## Point defects in crystals that contain germanium: distance to the site's neighbours and change in volume per atom from calculations

For 16 point defects in crystals that contain germanium we calculated the distance to the site's neighbours and change in volume per atom with r2SCAN in GPAW, and the table collects the results.

\begin{tabular}{lrrrr}
\hline
crystal & crystal structure & defect & mean distance to neighbours (Å) & change in volume (\%) \\
\hline
Ge & diamond & 3.12\% Li & 2.468 & 0.470 \\
Ge2SiN4 & P2\_1/m & 12.5\% O & 1.907 & 3.078 \\
SiGe & zinc blende & C-doped, cell of 32 atoms & 2.086 & -3.242 \\
ZrTi3Si3Ge & Pm & 16.7\% Sb, +2.4\% biaxial strain in the (001) plane & 2.771 & 2.481 \\
Ca2Pd3Ge & R-3m & 25\% Zr & 3.164 & -2.648 \\
WSiGe & I4mm & 11.1\% In & 2.750 & 2.338 \\
Ga2GeS & I-42d & As-doped, cell of 32 atoms & 2.471 & 0.890 \\
Si4GeC3 & Amm2 & 8.33\% B & 2.008 & 1.239 \\
Ge3As4 & I-43d & Ce-doped, cell of 28 atoms & 2.883 & 2.081 \\
Si5Ge7 & Cm & 10\% In & 2.567 & 2.243 \\
SiGe3 & R3m & Al-doped, cell of 28 atoms & 2.456 & 0.377 \\
TiGe2 & Fddd & 8.33\% Ta & 2.796 & 0.064 \\
Si6GeC5 & P31m & Pb-doped, cell of 36 atoms & 2.260 & 2.901 \\
Si2GeC & P3m1 & 25\% Ga & 2.093 & 1.867 \\
Si4GeSn3 & P3m1 & 16.7\% In & 2.605 & -0.108 \\
Ti4Co7Ge6 & Im-3m & 16.7\% Sb & 2.499 & 3.339 \\
\hline
\end{tabular}

Knowing the change in volume per atom of a crystal here doesn't let you guess its distance to the site's neighbours. There is no clear pattern between them. The change in volume per atom is largest for Ti4Co7Ge6 with 16.7% Sb (3.339 %) and smallest for C-doped SiGe (-3.242 %).